Table 1 gives calculated values of volume per atom, minimum optical phonon frequency and band gap for 9 crystals that contain tellurium. The calculations used rev-vdW-DF2 and were run in VASP 6.6.1.

| crystal | structure | volume per atom (Å³) | min. optical phonon at Γ (cm⁻¹) | band gap (eV) |
|---|---|---|---|---|
| NbWTe4 | P-6m2 | 25.992 | 25 | 0.00 |
| MoTeSe | P6_3mc | 22.765 | 27 | 0.65 |
| BeTe | R-3m | 23.324 | 38 | 1.85 |
| WMoTe4 | Pmma | 25.417 | 24 | 0.76 |
| PdTe2 | CdI2 type | 24.698 | 71 | 0.00 |
| MoTeS | R3m | 21.018 | 159 | 0.45 |
| ReTe2 | Pa-3 | 23.283 | 36 | 0.00 |
| Mg2Al2Te2S3 | P-3m1 | 24.053 | 32 | 2.07 |
| WMoTeS3 | Pm | 19.989 | 123 | 0.86 |

At 159 cm⁻¹, the minimum optical phonon frequency of MoTeS is the highest in the set. At 24 cm⁻¹, that of WMoTe4 is the lowest. Where the volume per atom is larger, the minimum optical phonon frequency is usually lower. The trend does not hold for PdTe2 relative to MoTeSe. The volume per atom is larger for PdTe2 (24.698 Å³) than for MoTeSe (22.765 Å³). The minimum optical phonon frequency of PdTe2 (71 cm⁻¹) is nonetheless higher than that of MoTeSe (27 cm⁻¹).